Results for crystals that contain silicon: density of states near the Fermi level and volume per atom

The table below covers 16 crystals that contain silicon. Its columns give the density of states near the Fermi level and volume per atom. None of these values was measured. They come from r2SCAN+rVV10 calculations in VASP 6.6.1.

<table>
<tr><th>crystal</th><th>structure</th><th>DOS within 0.2 eV of the Fermi level (states/eV per atom)</th><th>volume per atom (Å³)</th></tr>
<tr><td>NbSi2C3</td><td>P3m1</td><td>0.347</td><td>10.9</td></tr>
<tr><td>TaSiC2</td><td>Pmm2</td><td>0.297</td><td>11.5</td></tr>
<tr><td>HfSiC2</td><td>Pmm2</td><td>0.342</td><td>12.4</td></tr>
<tr><td>V2Si3Ge</td><td>Amm2</td><td>0.396</td><td>13.0</td></tr>
<tr><td>HfNi2Si2</td><td>I4/mmm</td><td>0.483</td><td>13.2</td></tr>
<tr><td>NbMo2Si6</td><td>C222</td><td>0.263</td><td>13.7</td></tr>
<tr><td>W2Si3Ge</td><td>Amm2</td><td>0.079</td><td>13.7</td></tr>
<tr><td>Si3C</td><td>P3m1</td><td>0.190</td><td>14.6</td></tr>
<tr><td>TiPt3Si4</td><td>Pm</td><td>0.497</td><td>15.2</td></tr>
<tr><td>CrSi2</td><td>fluorite</td><td>0.383</td><td>15.2</td></tr>
<tr><td>TiTa2Si2</td><td>P4/mbm</td><td>0.248</td><td>15.3</td></tr>
<tr><td>TiNb2Si2</td><td>P4/mbm</td><td>0.246</td><td>15.5</td></tr>
<tr><td>ZrHfSi2</td><td>Pmmm</td><td>0.403</td><td>17.8</td></tr>
<tr><td>NaAlSi</td><td>P4/nmm</td><td>0.103</td><td>20.3</td></tr>
<tr><td>HgSiBiN</td><td>P3m1</td><td>0.138</td><td>22.8</td></tr>
<tr><td>SiSnTe</td><td>P4/nmm</td><td>0.370</td><td>24.8</td></tr>
</table>

The density of states near the Fermi level and the volume per atom do not follow each other in any clear way in this set. The 3 crystals that contain hafnium have a mean density of states near the Fermi level of 0.409 states/eV per atom. For the others the mean is 0.274 states/eV per atom. TiPt3Si4 has the highest density of states near the Fermi level in the table, at 0.497 states/eV per atom. W2Si3Ge has the lowest density of states near the Fermi level, at 0.079 states/eV per atom.